### Calculated outward shift of the neighbours and defect formation energy: point defects in crystals that contain magnesium

Here you find 11 point defects in crystals that contain magnesium. For each of them, the outward shift of the neighbours and defect formation energy were calculated with PET-MAD-S 1.6 in UPET 0.3.1, and the table shows the results.

\begin{tabular}{lrrrr}
\hline
crystal & crystal structure & defect & mean outward shift of neighbours (Å) & defect formation energy (eV) \\
\hline
LiMgSb & half-Heusler & Li vacancy, cell of 47 atoms & -0.25 & 0.20 \\
Mg2Sn2As3 & R3m & Mg-on-Sn antisite (6-fold site), cell of 28 atoms & -0.04 & -1.25 \\
MgAg2 & C2/m & Mg vacancy, cell of 35 atoms & -0.04 & 0.87 \\
Mg14AgSb & P-6m2 & Mg vacancy (next to 10 Mg and 2 Sb), cell of 31 atoms & -0.04 & 0.63 \\
Mg5In & P-62m & Mg vacancy (next to 3 In and 9 Mg), cell of 35 atoms & -0.03 & 0.57 \\
MgZn2 & cubic Laves & Zn-on-Mg antisite, cell of 24 atoms & -0.02 & 0.98 \\
Mg4Pd3 & R-3 & Pd vacancy, cell of 27 atoms & 0.00 & 0.24 \\
La2Mg17 & P6\_3/mmc & Mg-on-La antisite (18-fold site), cell of 38 atoms & 0.01 & 1.89 \\
Mg2ZnAg & Heusler & Mg-on-Ag antisite, cell of 32 atoms & 0.08 & 0.61 \\
Mg2Pd3Si & R-3m & Pd-on-Si antisite, cell of 24 atoms & 0.16 & 1.28 \\
LiMg2Pt & R-3m & Mg-on-Pt antisite, +2\% biaxial strain in the (111) plane, cell of 32 atoms & 0.17 & 2.94 \\
\hline
\end{tabular}

If you compare the outward shift of the neighbours and the defect formation energy column, you will see that a larger outward shift of the neighbours mostly goes with a higher defect formation energy. One exception is the Pd vacancy in Mg4Pd3, whose outward shift of the neighbours of 0.00 Å is larger than the −0.04 Å of the Mg vacancy in MgAg2, whilst its defect formation energy, 0.24 eV, is lower than 0.87 eV. All defects here carry no charge. Their energies refer to atoms exchanged with the pure elements.